**Computed maximum atomic spin moment, formation energy and density for crystals that contain strontium**

The table below lists the maximum atomic spin moment, formation energy and density of 9 crystals that contain strontium, calculated with revPBE in SIESTA.

| crystal | structure | max. spin moment of an atom (μB) | formation energy (eV/atom) | density (g/cm³) |
|---|---|---|---|---|
| SrRu2PbO6 | Imm2 | 1.205 | -1.323 | 7.7 |
| BaSrRu2O6 | Imm2 | 1.253 | -1.736 | 6.6 |
| BaSrZrRuO6 | F-43m | 1.360 | -2.486 | 6.1 |
| Sr2NbRuO6 | I4/m | 0.744 | -2.473 | 5.9 |
| SrCaRu2O6 | Imm2 | 1.278 | -1.755 | 5.7 |
| Sr2ZrRuO6 | I4/m | 1.372 | -2.493 | 5.7 |
| Sr2MnCoO5 | P4/mmm | 3.174 | -2.046 | 5.2 |
| BaSrVSbO6 | Pm | 0.668 | -2.283 | 4.6 |
| Sr2VSbO6 | Pm | 0.694 | -2.303 | 4.4 |

The density does not appear to follow the maximum atomic spin moment in any consistent way across this set of crystals. The largest maximum atomic spin moment in the table belongs to Sr2MnCoO5, at 3.174 μB, while the smallest is that of BaSrVSbO6, at 0.668 μB.

The densities obtained here are likely to be slightly too low, since revPBE usually gives volumes slightly larger than measured.